**Data set: crystals of space group P3m1 and their formation energy and mean nearest-neighbour distance**

This exercise uses calculated data for 12 crystals of space group P3m1. The table gives formation energy and mean nearest-neighbour distance, obtained with r2SCAN in VASP 6.6.1.

| crystal | formation energy (eV/atom) | mean nearest-neighbour distance (Å) |
|---|---|---|
| B6Sb2P3N | 0.134 | 1.9296 |
| TiAl2Ag | -0.032 | 2.7955 |
| Au3PdSn | -0.109 | 2.7351 |
| InCu2Pd2SnBi2 | -0.169 | 2.6890 |
| TiNb2WC4 | -0.182 | 2.0692 |
| TiSi3C4 | -0.283 | 1.9018 |
| Al12CuAgIr2 | -0.306 | 2.5319 |
| VWCN | -0.455 | 2.0891 |
| Mg2HgPbSe4 | -0.878 | 2.6396 |
| HfTi2Mo3N6 | -1.083 | 2.1644 |
| ZrHfRuN3 | -1.258 | 2.2002 |
| MgZn4O5 | -1.915 | 1.9727 |

For TiAl2Ag the mean nearest-neighbour distance is 2.7955 Å, the largest value in the table. For TiSi3C4 it is 1.9018 Å, the smallest value. Plotting the formation energy against the mean nearest-neighbour distance would give a scattered picture. In this table the two show no clear connection.